### Band gap and surface energy calculated for films that contain chlorine

Here the band gap and surface energy of 18 films that contain chlorine are shown. Each value was calculated in the unnamed plane-wave code, with PBE as the method.

| crystal | crystal structure | film | band gap (eV) | surface energy (J/m²) |
|---|---|---|---|---|
| RbCl(001) | rock salt | 13.4 Å | 4.696 | 0.1 |
| Ca3Cu2Cl2O4(101) | I4/mmm | 3.8 Å | 0.000 | 0.7 |
| Tl2WCl6(110) | Fm-3m | 7.1 Å | 0.000 | 0.1 |
| Cs2BrCl(10-10) | R-3m | 8.9 Å | 3.109 | 0.2 |
| Na3ScCl6(010) | P2_1/c | 10.8 Å | 3.376 | 0.2 |
| LaClO(100) | P4/nmm | 10.3 Å | 3.987 | 0.6 |
| SrPbCl4(11-20) | R-3m | 10.0 Å | 4.124 | 0.2 |
| CsKPtBr3Cl3(11-20) | R3m | 15.0 Å | 1.676 | 0.1 |
| Li2ClF(11-20) | P3m1 | 14.2 Å | 5.450 | −0.1 |
| RbKCl2(110) | P4/mmm | 13.1 Å | 4.752 | 0.1 |
| NaCuCl2(11-20) | P3m1 | 4.1 Å | 2.011 | 0.1 |
| Na4MgTe2Cl2(100) | I4/mmm | 8.8 Å | 1.221 | 0.2 |
| Cs2MoCl6(111) | Fm-3m | 6.1 Å | 0.000 | 0.1 |
| Tl2SnCl6(111) | Fm-3m | 5.9 Å | 2.777 | 0.0 |
| CaClF(11-20) | P6_3/mmc | 5.9 Å | 4.831 | 0.5 |
| BiSeCl(001) | Pnma | 11.7 Å | 1.684 | 0.1 |
| SrClF(100) | P4/nmm | 8.3 Å | 5.106 | 0.4 |
| NaHClF(11-20) | R3m | 8.1 Å | 4.931 | 0.1 |

The table can be split into the 4 crystals that contain fluorine and the rest. The mean band gap is 5.080 eV for the first group and 2.387 eV for the second. No clear relation between surface energy and band gap can be seen in this table.